### Results on density of states near the Fermi level and mean nearest-neighbour distance for films with (001) faces

This report covers 10 films with (001) faces. Their density of states near the Fermi level and mean nearest-neighbour distance were obtained from optB88-vdW calculations carried out in SIESTA 5.4.2 and are given in the following table.

```
crystal         crystal structure                     film  DOS within 0.2 eV of the Fermi level (states/eV per atom)  mean nearest-neighbour distance (Å)
Ag2Pt4Mo3(001)                  –  12 Å, Ag at the surface                                                       0.80                                2.727
Ni2Pt4Mo3(001)                  –  12 Å, Ni at the surface                                                       1.08                                2.639
FeRu(001)                   Fd-3m                    5.5 Å                                                       1.67                                2.502
Cu2Sb(001)                      –  12 Å, Sb at the surface                                                       0.39                                2.621
InN(001)                rock salt                   14.0 Å                                                       0.27                                2.355
Cu4PbSb(001)                    –  12 Å, Pb at the surface                                                       0.43                                2.616
TiCoCu(001)                     –   9 Å, Co at the surface                                                       0.97                                2.388
NiSi(001)                    Pnma                   11.2 Å                                                       0.40                                2.299
Ag3Sn(001)                   Pmmn                   15.8 Å                                                       0.30                                2.953
ScAg2(001)                 I4/mmm                   17.9 Å                                                       0.66                                2.919
```

The mean nearest-neighbour distance ranges from 2.299 Å for NiSi(001) to 2.953 Å for Ag3Sn(001). A comparison of mean nearest-neighbour distance and density of states near the Fermi level across the table reveals no clear trend. Ni2Pt4Mo3(001) and Cu2Sb(001) have nearly the same mean nearest-neighbour distance (2.639 Å and 2.621 Å) but clearly different values of density of states near the Fermi level (1.08 states/eV per atom and 0.39 states/eV per atom).